Crystals of space group R-3m: densities of states near the Fermi level

We calculated the densities of states near the Fermi level of 10 crystals of space group R-3m. The method was r2SCAN+rVV10, and the program was VASP. The crystal structures were relaxed beforehand with PBEsol. Unlike the other columns, the mean atomic mass is not computed. It is fixed by the composition.

```
crystal     mean atomic mass (u)  DOS within 0.2 eV of the Fermi level (states/eV per atom)
NaAg4Bi2                  124.63                                                      0.278
ScGaSb2                    89.55                                                      0.548
LiAl2HgPd4                 85.90                                                      0.347
Cu5Ir                      84.99                                                      0.559
NaAg4P2                    73.77                                                      0.252
ScGaAs2                    66.13                                                      0.341
TiCo                       53.40                                                      0.947
ScGaP2                     44.16                                                      0.224
Zr2Ti2VN5                  39.92                                                      0.458
Ca2N                       31.39                                                      0.268
```

Of all crystals listed, TiCo has the highest density of states near the Fermi level (0.947 states/eV per atom). ScGaP2 has the lowest density of states near the Fermi level (0.224 states/eV per atom). Within this set, the mean atomic mass does not follow the density of states near the Fermi level in any evident way.